For 9 oxygen vacancies in crystals that contain oxygen, we calculated defect formation energy, outward shift of the neighbours and maximum shift of a host atom with PBEsol, using Quantum ESPRESSO. The results are given in the following table.

```
crystal    crystal structure                                                                               defect  defect formation energy (eV)  mean outward shift of neighbours (Å)  max. shift of a host atom (Å)
MgZnCd2O4               P3m1                                  O vacancy (next to 1 Cd and 3 Mg), cell of 31 atoms                          4.35                                 -0.03                          0.381
Zr4O                   Pm-3m                                                          O vacancy, cell of 39 atoms                          6.30                                 -0.01                          0.026
BaTiO3                  Amm2  O vacancy (next to 1 Ti), −1.6% biaxial strain in the (001) plane, cell of 29 atoms                          5.35                                  0.25                          0.270
Si2CO6                    C2                                            O vacancy (site 3 of 3), cell of 35 atoms                          4.61                                 -0.31                          0.607
TiGeO4                  Cmmm                                  O vacancy (next to 2 Ge and 1 Ti), cell of 23 atoms                          4.35                                  0.01                          0.137
ZrHfO4                 P-4m2                                           O vacancy (next to 2 Hf), cell of 23 atoms                          6.22                                 -0.05                          0.074
Ba2TiNbO6             P4/mmm                                           O vacancy (next to 2 Nb), cell of 29 atoms                          6.55                                  0.04                          0.053
BaSrTi2O6                 Cm                                            O vacancy (site 2 of 4), cell of 29 atoms                          5.27                                  0.17                          0.246
SiO2                      C2                                            O vacancy (site 5 of 5), cell of 35 atoms                          5.91                                 -0.23                          0.235
```

The defect formation energy and the maximum shift of a host atom tend to move in opposite directions: a higher defect formation energy usually comes with a smaller maximum shift of a host atom. An exception is found in the O vacancy in BaTiO3 and the O vacancy in TiGeO4. The defect formation energy is 5.35 eV for the O vacancy in BaTiO3 and 4.35 eV for the O vacancy in TiGeO4, so the O vacancy in BaTiO3 has the higher defect formation energy, while its maximum shift of a host atom, 0.270 Å, is larger than that of the O vacancy in TiGeO4, 0.137 Å.

All defects considered are neutral. Their energies are given for atoms exchanged with the pure elements.